The table below lists the ionisation energy and band gap of 8 sheets that contain gallium, all calculated with PBE0@PBE in GPAW 26.7.0. The structures themselves come from an earlier relaxation with PBE+D3(BJ).

```
crystal                       form  ionisation energy (eV)  band gap (eV)
GaS                       2 layers                    6.82            3.5
Ga4TeSe2S                 2 layers                    6.00            2.7
AlGaCl6                   2 layers                    9.25            6.0
GaSe                  single layer                    6.67            3.5
Ga5In3Se8             single layer                    6.62            3.2
GaSBr                 single layer                    7.32            3.0
GaTe       turned 180°, Te over Ga                    5.51            2.0
GaTeCl                single layer                    7.36            3.8
```

Looking at ionisation energy alone, AlGaCl6 leads with 9.25 eV, and GaTe trails with 5.51 eV. As a rule, band gap and ionisation energy rise together in this table.

The tendency has exceptions, among them GaSe and GaSBr. Although the band gap of GaSe is larger, at 3.5 eV against 3.0 eV, its ionisation energy is lower: 6.67 eV against 7.32 eV. On average, the ionisation energy comes to 6.29 eV for the 3 crystals that contain tellurium, and to 7.34 eV for the rest.